Table of minimum optical phonon frequency and maximum zone-centre phonon frequency without LO shift for crystals that contain zinc

Calculations with PBEsol in GPAW 26.7.0 gave the minimum optical phonon frequency and maximum zone-centre phonon frequency without LO shift of 12 crystals that contain zinc. These values are collected in the table.

```
crystal	min. optical phonon at Γ (cm⁻¹)	max. phonon at Γ, no LO shift (cm⁻¹)
K2ZnF4 (I4/mmm)	99	419.1
ZnInAgTe3 (Cm)	30	188.5
MgZn2HgS4 (P3m1)	27	381.4
ZnCd (WC type)	63	156.2
ZnCdAsI (R3m)	36	256.4
Sc2ZnPb (P4/mmm)	88	222.8
MgZn2Se3 (I-4m2)	61	320.9
ZnCdHgSe3 (Imm2)	27	202.7
MgZn2Se3 (Imm2)	65	293.1
MgZn2CdO4 (Amm2)	48	573.0
Zn2Be2SeS3 (P3m1)	60	614.7
MgZnTe2 (P3m1)	37	263.1
```

The table shows no clear relation between the maximum zone-centre phonon frequency without LO shift and the minimum optical phonon frequency.